**The surface energy and work function of films with (010) faces**

The following table summarises the surface energy and work function obtained so far for 10 films with (010) faces. Every value comes from a calculation with PBE, run in GPAW 26.7.0.

| crystal | crystal structure | film | surface energy (J/m²) | work function (eV) |
|---|---|---|---|---|
| TaNbP2(010) | Cm | 8.4 Å | 2.726 | 4.661 |
| TaNbSi2(010) | Amm2 | 4.9 Å | 2.097 | 4.037 |
| TaNbAl6(010) | C2/m | 7.7 Å | 1.996 | 4.340 |
| TiAl2(010) | Cmmm | 12.1 Å | 1.560 | 4.245 |
| ZrHfTiN3(010) | Imm2 | 4.5 Å | 1.397 | 2.637 |
| Si2Ge2SnC(010) | Imm2 | 7.8 Å | 0.917 | 4.472 |
| Ca2ZnSn(010) | Amm2 | 4.4 Å | 0.617 | 2.341 |
| Ta2NbTe6(010) | Cm | 5.4 Å | 0.456 | 5.099 |
| Sr2Si(010) | Pnma | 5.2 Å | 0.402 | 2.186 |
| BaPSe3(010) | P2_1/c | 4.1 Å | 0.358 | 4.316 |

Of all the entries, Ta2NbTe6(010) shows the largest work function, namely 5.099 eV, and Sr2Si(010) the smallest, namely 2.186 eV. The work function and the surface energy do not appear to be connected in any clear way for these crystals. On average, the work function is 4.534 eV among the 4 crystals that contain niobium, compared with 3.366 eV among the rest of the table.